Each row of the table is one of 13 point defects in crystals that contain chromium. The columns hold maximum atomic spin moment and density of states near the Fermi level, and these were computed in the unnamed code with r2SCAN. The atomic positions and cell shapes had already been relaxed with PBEsol. The present calculations start from those structures.

| crystal | crystal structure | defect | max. spin moment of an atom (μB) | DOS within 0.4 eV of the Fermi level (states/eV per atom) |
|---|---|---|---|---|
| Cr5P4I4 | P3m1 | I-on-Cr antisite (site 3 of 3), cell of 26 atoms | 3.290 | 0.279 |
| CrCo3Si4 | R3 | Co vacancy, cell of 31 atoms | 1.720 | 0.455 |
| ZrTi2Cr2N5 | R3m | Ni-doped, cell of 40 atoms | 2.317 | 0.256 |
| Zr4CrN5 | Immm | Zr vacancy (site 1 of 2), cell of 29 atoms | 2.552 | 0.239 |
| CrMo3N4 | P-3m1 | Cr vacancy, cell of 31 atoms | 2.294 | 0.321 |
| ThCr2Si2 | I4/mmm | Zr-doped, cell of 25 atoms | 2.715 | 0.486 |
| Cr2CuS4 | spinel | O interstitial, cell of 29 atoms | 2.608 | 0.312 |
| CrW3C2N2 | Fmm2 | W vacancy (next to 4 C and 2 N), −2.4% biaxial strain in the (001) plane, cell of 23 atoms | 1.247 | 0.242 |
| Cr2GaAuO4 | C2/m | 25% Rh, −1% biaxial strain in the (001) plane | 2.359 | 0.115 |
| ZrTi3CrN5 | I4mm | 16.7% Sn | 2.376 | 0.428 |
| CrW2MoN4 | Cm | W vacancy (site 2 of 2), cell of 23 atoms | 2.151 | 0.307 |
| LaCrAsS | P4/nmm | La vacancy, cell of 31 atoms | 3.150 | 0.360 |
| VCrO3 | R3c | Cr vacancy, cell of 39 atoms | 2.285 | 0.296 |

Of all the crystals here, Zr-doped ThCr2Si2 has the highest density of states near the Fermi level, with 0.486 states/eV per atom. The lowest density of states near the Fermi level is found for Cr2GaAuO4 with 25% Rh, with 0.115 states/eV per atom. We find no clear trend connecting density of states near the Fermi level and maximum atomic spin moment for these crystals. Although the Zr vacancy in Zr4CrN5 and the W vacancy in CrW3C2N2 agree closely in density of states near the Fermi level (0.239 states/eV per atom against 0.242 states/eV per atom), they differ clearly in maximum atomic spin moment. The values are 2.552 μB and 1.247 μB.